### Minimum direct gaps of crystals of space group P4/mmm

For 8 crystals of space group P4/mmm, the table gives the minimum direct gaps as calculated with PBEsol in GPAW. Before these calculations, the crystal structures are relaxed with PBE. Only the mean atomic mass derives from the formula itself, not from the calculations.

| crystal | mean atomic mass (u) | minimum direct gap (eV) |
|---|---|---|
| Mg2ZrSnO6 | 35 | 0.892 |
| HfTi2Pb3O9 | 69 | 1.613 |
| TiSnPb2O6 | 68 | 1.824 |
| K2TaNbO6 | 45 | 1.864 |
| Ba2CaTi3O9 | 40 | 1.991 |
| CsScHf2O6 | 63 | 2.037 |
| Y2ScAlO6 | 35 | 2.367 |
| Ba2ZrHfO6 | 64 | 3.389 |

The minimum direct gap ranges from 0.892 eV for Mg2ZrSnO6 to 3.389 eV for Ba2ZrHfO6. The minimum direct gap and the mean atomic mass show no clear relation in this table.